Below are 18 point defects in crystals that contain molybdenum with their defect formation energy and density of states near the Fermi level. All values were calculated with PBE using SIESTA 5.4.2.

| crystal | crystal structure | defect | defect formation energy (eV) | DOS within 0.4 eV of the Fermi level (states/eV per atom) |
|---|---|---|---|---|
| RuMo | WC type | Ru vacancy, cell of 35 atoms | 2.8 | 0.96 |
| ZrMo2 | cubic Laves | Mo-on-Zr antisite, cell of 24 atoms | 1.8 | 0.72 |
| AlMo4P2C | P-3m1 | Mo vacancy (next to 3 C), cell of 31 atoms | 0.7 | 0.67 |
| TiNb2MoN4 | P-6m2 | N vacancy (next to 3 Mo and 3 Nb), cell of 31 atoms | 2.9 | 0.54 |
| NbPd2MoSi2 | Pmn2_1 | Pd vacancy (site 1 of 2), cell of 23 atoms | 1.6 | 0.54 |
| Ti3Al2MoN2 | P3m1 | Mo vacancy, cell of 31 atoms | 1.2 | 0.50 |
| MoN | P6_3/mmc | N vacancy, cell of 31 atoms | 0.4 | 0.45 |
| W6MoN7 | Cm | W vacancy (site 3 of 6), cell of 41 atoms | -3.0 | 0.44 |
| W3MoN4 | Cm | W vacancy (site 3 of 3), cell of 23 atoms | -2.2 | 0.41 |
| WMo3N4 | P-3m1 | Mo vacancy (site 2 of 2), cell of 31 atoms | -0.1 | 0.40 |
| WMoN2 | P6_3/mmc | Mo vacancy, cell of 31 atoms | -0.6 | 0.37 |
| Al5CuWMo | P4/mmm | Mo-on-Cu antisite, cell of 32 atoms | 1.3 | 0.36 |
| TiMoN2 | P-6m2 | Ti-on-Mo antisite, cell of 36 atoms | -2.4 | 0.35 |
| TaMoN | P4/nmm | N interstitial, cell of 25 atoms | 0.5 | 0.33 |
| ZrMoTe8 | P422 | Te-on-Mo antisite, cell of 40 atoms | 2.3 | 0.32 |
| Zr4MoC5 | R-3m | Mo-on-Zr antisite (site 1 of 2), cell of 30 atoms | 2.2 | 0.29 |
| NbAl10Mo | R-3 | Mo-on-Nb antisite, cell of 48 atoms | 0.0 | 0.23 |
| WMoSi4 | P4/mmm | Mo vacancy, cell of 23 atoms | 4.0 | 0.18 |

Defect formation energy ranges from -3.0 eV for the W vacancy in W6MoN7 to 4.0 eV for the Mo vacancy in WMoSi4. Sorting by defect formation energy gives no recognisable order in density of states near the Fermi level. The 9 crystals that contain nitrogen have a mean defect formation energy of -0.4 eV, the others one of 1.9 eV.

Only neutral defects are considered, and atoms are taken from or given to the pure elements.